Formation energy, volume per atom and density of crystals of space group I4/mcm: calculated values

The formation energy, volume per atom and density of 12 crystals of space group I4/mcm were obtained from PET-OMat-S calculations performed with UPET and are collected in the table. The mean atomic mass was determined from the formula of each crystal, not from the calculations.

| crystal | mean atomic mass (u) | formation energy (eV/atom) | volume per atom (Å³) | density (g/cm³) |
|---|---|---|---|---|
| Co2Pd | 75 | 0.422 | 13.7 | 9.0 |
| RhPb2 | 172 | -0.061 | 23.0 | 12.5 |
| Zr2Al | 70 | -0.318 | 21.0 | 5.5 |
| Fe5SiB2 | 41 | -0.358 | 9.7 | 7.0 |
| TaSn2 | 139 | 0.009 | 22.9 | 10.1 |
| Nb2B | 66 | -0.424 | 13.9 | 7.8 |
| AlPd3 | 87 | -0.650 | 14.9 | 9.6 |
| HgPbSe2 | 141 | -0.237 | 26.2 | 9.0 |
| Ta5Si3 | 124 | -0.609 | 16.0 | 12.8 |
| Zr2Ni | 80 | -0.327 | 18.5 | 7.2 |
| MgPbS2 | 74 | -0.827 | 22.2 | 5.5 |
| TiSn2 | 95 | -0.229 | 22.8 | 6.9 |

Among the crystals listed, the volume per atom is largest for HgPbSe2, at 26.2 Å³, and smallest for Fe5SiB2, at 9.7 Å³. Crystals with a higher mean atomic mass tend to have a larger volume per atom as well. A departure from this tendency is seen for AlPd3 and Zr2Al. Although the mean atomic mass of AlPd3 (87 u) is higher than that of Zr2Al (70 u), its volume per atom is smaller, at 14.9 Å³ against 21.0 Å³. Although Co2Pd and MgPbS2 have almost equal mean atomic masses (75 u and 74 u), a clear difference in the volume per atom is found, with 13.7 Å³ against 22.2 Å³. The 3 crystals that contain lead have a mean volume per atom of 23.8 Å³, while the mean for the others is 17.0 Å³.